For each of 7 crystals of space group P2_1/c, the table gives the longitudinal speed of sound, minimum direct gap and bulk modulus as calculated with PBEsol in VASP 6.6.1.

| crystal | longitudinal speed of sound (km/s) | minimum direct gap (eV) | bulk modulus (GPa) |
|---|---|---|---|
| ZrSnO4 | 7.3 | 2.6 | 227 |
| HfO2 | 5.8 | 4.0 | 203 |
| BaZrAl2O6 | 6.9 | 4.0 | 127 |
| HfS2 | 4.4 | 1.1 | 76 |
| KAgO2 | 4.5 | 0.8 | 63 |
| HfSe2 | 3.5 | 0.8 | 58 |
| RbInBr4 | 2.4 | 2.0 | 16 |

- The highest longitudinal speed of sound in the table belongs to ZrSnO4 (7.3 km/s), the lowest to RbInBr4 (2.4 km/s).
- The longitudinal speed of sound and the bulk modulus tend to move together in this set: crystals with a higher longitudinal speed of sound usually have a higher bulk modulus.
- An exception to this is BaZrAl2O6. Its longitudinal speed of sound (6.9 km/s) is higher than that of HfO2 (5.8 km/s), yet its bulk modulus (127 GPa) is lower than the 203 GPa of HfO2.